The transverse speed of sound and density of 10 crystals that contain silicon were obtained from SevenNet-0 calculations run in SevenNet, and the results are tabulated here.

| crystal | structure | transverse speed of sound (km/s) | density (g/cm³) |
|---|---|---|---|
| NiPtSi | I-4m2 | 1.59 | 10.96 |
| NiIr3Si2Ge2 | Fmm2 | 1.69 | 12.15 |
| La2SiGe | Amm2 | 1.88 | 5.95 |
| La2FeMoSi2 | P-4m2 | 1.98 | 6.24 |
| HfWSi2 | Pmc2_1 | 2.11 | 11.07 |
| LiCoIrSi | R-3m | 2.39 | 10.25 |
| TiMo2Si2C5 | R3m | 2.71 | 4.99 |
| TiSiN2O | Cc | 3.83 | 2.75 |
| TiSiC2 | P6_3mc | 4.28 | 3.58 |
| ZnSiO3 | R3c | 4.68 | 5.39 |

Where the transverse speed of sound was higher, the density was usually lower. One counterexample was HfWSi2, whose transverse speed of sound of 2.11 km/s was higher than that of La2SiGe, at 1.88 km/s. Its density, 11.07 g/cm³, was nevertheless higher than the 5.95 g/cm³ found for La2SiGe. The calculated transverse speed of sound was highest for ZnSiO3 (4.68 km/s) and lowest for NiPtSi (1.59 km/s). Of the crystals in the table, 3 contain titanium. Their transverse speed of sound averaged 3.61 km/s, whereas the others averaged 2.33 km/s.